Crystals of space group Cmcm: computed volume per atom and minimum direct gap

The table lists the volume per atom and minimum direct gap of 8 crystals of space group Cmcm, which we calculate with PBEsol in Quantum ESPRESSO 7.5. The column for the mean atomic mass follows from each formula and needs no calculation.

| crystal | volume per atom (Å³) | mean atomic mass (u) | minimum direct gap (eV) |
|---|---|---|---|
| Sc2SnO5 | 13.31 | 36.1 | 3.70 |
| Sc2InN3 | 13.59 | 41.1 | 1.30 |
| VGaS4 | 20.22 | 41.5 | 0.55 |
| Y3TaO7 | 12.96 | 50.9 | 3.56 |
| KAuO2 | 19.13 | 67.0 | 1.95 |
| RbAuO2 | 21.54 | 78.6 | 1.94 |
| CsAuO2 | 24.02 | 90.5 | 1.85 |
| CsAu2Br3 | 31.91 | 127.8 | 1.40 |

CsAu2Br3 has the largest volume per atom in the table (31.91 Å³), and Y3TaO7 has the smallest volume per atom (12.96 Å³). In most cases a larger volume per atom comes with a higher mean atomic mass.

Sc2InN3 departs from this tendency. Its volume per atom is larger than that of Y3TaO7 (13.59 Å³ against 12.96 Å³), but its mean atomic mass is lower (41.1 u against 50.9 u). The mean volume per atom is 24.15 Å³ among the 4 crystals that contain gold and 15.02 Å³ among the others.